Reading a table of point defects in crystals that contain hydrogen: substitution energy, gap between filled and empty levels and change in volume per atom

The table below lists the substitution energy, gap between filled and empty levels and change in volume per atom of 6 point defects in crystals that contain hydrogen, all calculated with r2SCAN in GPAW.

```
crystal  crystal structure                      defect  substitution energy (eV)  gap between filled and empty levels (eV)  change in volume (%)
BaH2                  Pnma  La-doped, cell of 24 atoms                       0.6                                       0.0                 −4.05
KH               rock salt  Na-doped, cell of 32 atoms                       0.3                                       3.6                 −2.36
SrGaSiH               P3m1  Al-doped, cell of 36 atoms                      −0.1                                       0.7                  0.17
CsRbH2              P4/mmm  Ba-doped, cell of 32 atoms                       0.9                                       0.0                  0.88
KHF2                I4/mcm  Rb-doped, cell of 32 atoms                       0.1                                       8.0                  2.28
CaMg3H8               Immm  Au-doped, cell of 24 atoms                       3.0                                       0.0                  2.28
```

Of all the crystals listed, Au-doped CaMg3H8 has the highest substitution energy (3.0 eV) and Al-doped SrGaSiH the lowest (−0.1 eV). Crystals with a higher substitution energy tend, on the whole, to have a smaller gap between filled and empty levels. Compare Na-doped KH with Al-doped SrGaSiH: Na-doped KH has the higher substitution energy, 0.3 eV as against −0.1 eV, and yet its gap between filled and empty levels (3.6 eV) is larger than that of Al-doped SrGaSiH (0.7 eV).